Here I collect 10 crystals of space group P-43m and give their transverse speed of sound, longitudinal speed of sound, mean nearest-neighbour distance and estimated Vickers hardness, each calculated with PET-OMAD-S using UPET.

| crystal | transverse speed of sound (km/s) | longitudinal speed of sound (km/s) | mean nearest-neighbour distance (Å) | estimated Vickers hardness (GPa) |
|---|---|---|---|---|
| Al4As3N | 3.40 | 6.2 | 2.16 | 7 |
| B4AsN3 | 6.91 | 11.2 | 1.69 | 31 |
| Si3C5 | 8.37 | 12.8 | 1.73 | 35 |
| Si5C3 | 6.04 | 10.2 | 1.99 | 16 |
| Al4Sb3P | 2.75 | 5.0 | 2.51 | 4 |
| Ga4SbN3 | 3.07 | 5.6 | 2.10 | 9 |
| In4As3N | 2.23 | 4.2 | 2.39 | 4 |
| In4SbN3 | 2.16 | 4.5 | 2.29 | 5 |
| B4PN3 | 8.51 | 13.5 | 1.66 | 36 |
| SnC7 | 6.00 | 10.0 | 1.70 | 29 |

Crystals with a higher estimated Vickers hardness mostly have a smaller mean nearest-neighbour distance. Si3C5 and B4AsN3 go against this: with 35 GPa against 31 GPa, Si3C5 has the higher estimated Vickers hardness, while its mean nearest-neighbour distance (1.73 Å) is larger than that of B4AsN3 (1.69 Å). The largest mean nearest-neighbour distance in the table belongs to Al4Sb3P, at 2.51 Å, and the smallest to B4PN3, at 1.66 Å.